The table covers 11 crystals of four elements. For each one it lists the effective electron mass, minimum direct gap and volume per atom, as calculated in VASP with r2SCAN.

\begin{tabular}{lrrrr}
\hline
crystal & structure & electron mass (mₑ) & minimum direct gap (eV) & volume per atom (Å³) \\
\hline
AlGa2SbAs2 & Cm & 0.1 & 0.995 & 24.8 \\
Zn2Cd3HgTe6 & Cm & 0.1 & 0.820 & 33.0 \\
AlGa4As4P & Imm2 & 0.1 & 1.426 & 22.3 \\
Cd5Te2Se2S & Imm2 & 0.1 & 0.928 & 30.6 \\
Li2AlGaSe4 & I-4 & 0.3 & 3.155 & 23.2 \\
Ca6Sb3Br2Cl & P31m & 0.4 & 1.883 & 35.7 \\
NaGeNO & R3m & 0.4 & 0.972 & 17.4 \\
Sr2MgTeO6 & Fm-3m & 0.4 & 3.392 & 12.4 \\
CuCNO & P6\_3mc & 0.6 & 1.737 & 12.2 \\
La2ZnNiO6 & R-3 & 1.3 & 1.435 & 11.5 \\
Sc2SiGeO7 & Cm & 2.2 & 5.165 & 12.0 \\
\hline
\end{tabular}

Compare effective electron mass and volume per atom and you find that the larger the effective electron mass, the smaller the volume per atom, in most but not all cases. A counterexample is Ca6Sb3Br2Cl, which has a larger effective electron mass than AlGa4As4P (0.4 mₑ against 0.1 mₑ) and still a volume per atom that is larger (35.7 Å³ against 22.3 Å³).